Crystals of four elements: minimum direct gaps from calculations

What you see in the table are the minimum direct gaps of 12 crystals of four elements, calculated with PBE using Quantum ESPRESSO. We took the structures as relaxed with r2SCAN and did not relax them again. The mean atomic mass is just the formula's atomic masses averaged, so it is not an output of the calculations.

| crystal | structure | mean atomic mass (u) | minimum direct gap (eV) |
|---|---|---|---|
| NaLaZr2O6 | Imm2 | 44.03 | 3.848 |
| ScAlBi2O6 | P4/mmm | 58.59 | 1.078 |
| SiGeAs2O | P2_1 | 53.31 | 1.198 |
| KLaSn2O6 | Fm-3m | 51.14 | 1.549 |
| NaLaZr2O6 | Amm2 | 44.03 | 3.697 |
| ScNbPb2O6 | P4/mmm | 64.83 | 1.487 |
| Ca2ScNbO6 | P4/mmm | 31.40 | 1.470 |
| KScHf2O6 | Amm2 | 53.70 | 3.668 |
| LiTl2SbI6 | Fm-3m | 129.89 | 2.153 |
| HfSnPb2O6 | C2/m | 80.76 | 2.485 |
| K2Hg3Ge2S8 | C2 | 72.11 | 2.114 |
| BaSr2Hf3O9 | P4/mmm | 66.14 | 4.034 |

Knowing the mean atomic mass of a crystal here doesn't let you guess its minimum direct gap. There is no clear pattern between them. The 3 crystals that contain hafnium have a mean minimum direct gap of 3.396 eV. For the rest, the mean is 2.066 eV.